# Minimum direct gaps across crystals that contain zinc

Listed are 7 crystals that contain zinc with their minimum direct gaps, as calculated with PBEsol+D3 in SIESTA 5.4.2. Structural relaxation preceded these calculations and was done with PBE. Mean atomic masses follow from the chemical formulas and are not results of the calculations.

| crystal | structure | mean atomic mass (u) | minimum direct gap (eV) |
|---|---|---|---|
| ZnS | P6_3mc | 48.72 | 2.20 |
| MgZnO2 | P3m1 | 30.42 | 1.75 |
| Zn3BeTe4 | Cm | 89.44 | 1.66 |
| MgZn3Se2S2 | P3m1 | 55.31 | 1.55 |
| ZnO | wurtzite | 40.69 | 0.85 |
| ZnCdTeSe | Pm | 96.09 | 0.60 |
| Zn3CdO4 | P3m1 | 46.57 | 0.18 |

The minimum direct gap is largest for ZnS, at 2.20 eV, and smallest for Zn3CdO4, at 0.18 eV. In this set, the mean atomic mass does not follow the minimum direct gap in any clear way.